# Point defects in crystals that contain oxygen compared by maximum gap near the Fermi level and maximum atomic spin moment

Computed with PBEsol (VASP): maximum gap near the Fermi level and maximum atomic spin moment for 18 point defects in crystals that contain oxygen.

```
crystal	crystal structure	defect	max. gap near the Fermi level (eV)	max. spin moment of an atom (μB)
Y2O3	C2/m	Gd-doped, cell of 45 atoms	3.8	6.774
K2NiO2	I4/mmm	Sr-doped, −1% biaxial strain in the (001) plane, cell of 25 atoms	0.6	1.137
Li3TaO4	Pmn2_1	Li-on-Ta antisite, cell of 32 atoms	3.4	1.057
AlGaO3	R32	Ce-doped, cell of 40 atoms	3.4	0.857
Al3GaO6	Cm	close pair of N dopants, cell of 30 atoms	2.8	0.610
TiO2	C2	N-doped, cell of 24 atoms	2.2	0.523
BaTiO3	R3m	Rh-doped, cell of 35 atoms	1.6	0.520
Mg2SiO4	P-3m1	6.25% N	3.0	0.509
YNbO4	P2/c	12.5% N	2.0	0.422
Si2N2O	Cmc2_1	25% P	3.2	0.343
SiO2	C222_1	Cu interstitial, cell of 37 atoms	1.5	0.288
MgZnO2	P-4m2	Mg vacancy, cell of 31 atoms	1.8	0.257
LaScO3	Pnma	Sc vacancy, cell of 39 atoms	3.9	0.246
Ba3SiO5	I4/mcm	Sb-doped, cell of 36 atoms	1.7	0.214
NaNO3	R-3c	12.5% Si	3.0	0.199
LaAlO3	Cmcm	Mg-doped, cell of 30 atoms	4.2	0.147
In2O3	R-3c	Cd-doped, cell of 30 atoms	0.8	0.135
NaCoO2	P6_3/mmc	Na vacancy, cell of 31 atoms	0.7	0.113
```

Gd-doped Y2O3 tops the table in maximum atomic spin moment with 6.774 μB, while the Na vacancy in NaCoO2 sits at the bottom with 0.113 μB. Here the maximum gap near the Fermi level and the maximum atomic spin moment look unrelated.